### Computed longitudinal speed of sound, mean nearest-neighbour distance and elastic constant C12 of crystals of space group P3m1

We compute the longitudinal speed of sound, mean nearest-neighbour distance and elastic constant C12 of 10 crystals of space group P3m1 with PBEsol, using the unnamed code, and collect the results in the table.

```
crystal    longitudinal speed of sound (km/s)  mean nearest-neighbour distance (Å)  C12 (GPa)
Cd6Se5S                                  3.65                               2.6033         45
Si3Ge3Sn2                                5.02                               2.4653         45
GaB3As4                                  6.34                               2.1145         73
ZrNbSi                                   5.28                               2.5599         89
Ga2SbAsN2                                4.81                               2.1375        101
ScIn5N6                                  5.70                               2.1374        112
ZrHf2C2N                                 6.81                               2.2794        123
TaWSi2C4                                 6.46                               1.9412        126
ZrNbN                                    6.75                               2.2014        134
Ti3AlN4                                  8.31                               1.9330        160
```

Crystals with a higher elastic constant C12 mostly have a higher longitudinal speed of sound as well. Ga2SbAsN2 and GaB3As4 run against this tendency: Ga2SbAsN2 has the higher elastic constant C12 of the two (101 GPa against 73 GPa), yet its longitudinal speed of sound, 4.81 km/s, is lower than that of GaB3As4, 6.34 km/s. Ti3AlN4 shows the highest longitudinal speed of sound in the table (8.31 km/s), while Cd6Se5S shows the lowest (3.65 km/s).